**Crystals that contain lutetium and their volume per atom, shear modulus and density of states near the Fermi level**

The table below lists the volume per atom, shear modulus and density of states near the Fermi level of 7 crystals that contain lutetium, calculated with rev-vdW-DF2 in CP2K.

| crystal | volume per atom (Å³) | shear modulus (GPa) | DOS within 0.2 eV of the Fermi level (states/eV per atom) |
|---|---|---|---|
| LuH2 (fluorite) | 10.26 | 64.25 | 0.19 |
| LuAl3 (Cu3Au type) | 18.16 | 64.65 | 0.33 |
| LuGa3 (Cu3Au type) | 18.34 | 38.46 | 0.37 |
| LuAl2 (cubic Laves) | 19.03 | 63.48 | 0.61 |
| LuPd3 (Cu3Au type) | 16.65 | 66.21 | 0.62 |
| LuMg3 (Cu3Au type) | 24.35 | 14.34 | 0.80 |
| LuZn (CsCl type) | 20.75 | 37.99 | 0.87 |

The shear modulus ranges from 14.34 GPa for LuMg3 to 66.21 GPa for LuPd3. On the whole, the shear modulus runs against the volume per atom, with a larger volume per atom usually accompanied by a lower shear modulus.

For LuAl3 and LuH2, the tendency is reversed. Although LuAl3 has the larger volume per atom (18.16 Å³ against 10.26 Å³), its shear modulus of 64.65 GPa is higher than that of LuH2, 64.25 GPa. LuAl3 and LuGa3 have nearly the same volume per atom (18.16 Å³ and 18.34 Å³) but clearly different values of shear modulus (64.65 GPa and 38.46 GPa).